Table of density of states near the Fermi level and net spin moment per atom for films with (110) faces that contain platinum

This page collects the density of states near the Fermi level and net spin moment per atom of 7 films with (110) faces that contain platinum, as calculated with r2SCAN in VASP. Structures were not relaxed in these runs but taken from a prior relaxation with PBE.

| crystal | crystal structure | film | DOS within 0.2 eV of the Fermi level (states/eV per atom) | net moment per atom (μB) |
|---|---|---|---|---|
| Al2CoPt(110) | P4/mmm | 6.4 Å | 0.4 | 0.21 |
| MnPtSb(110) | half-Heusler | 11.0 Å | 0.4 | 1.40 |
| MnFeCoPt(110) | P4mm | 8.2 Å | 0.5 | 2.32 |
| Fe3Co2Pt(110) | P4/mmm | 5.9 Å | 0.6 | 2.21 |
| Al2CoPtRu2(110) | P4mm | 4.1 Å | 0.8 | 0.32 |
| FeNi2Pt(110) | Pmmm | 4.2 Å | 0.8 | 1.31 |
| CoNiPt2(110) | Pmmm | 6.5 Å | 0.8 | 0.98 |

MnFeCoPt(110) has the largest net spin moment per atom in the table, at 2.32 μB, while Al2CoPt(110) has the smallest net spin moment per atom, at 0.21 μB. Set against each other, the density of states near the Fermi level and the net spin moment per atom of these crystals show no clear connection. Averaged over the 3 entries that contain iron, the net spin moment per atom comes to 1.95 μB, against 0.73 μB for the remaining crystals.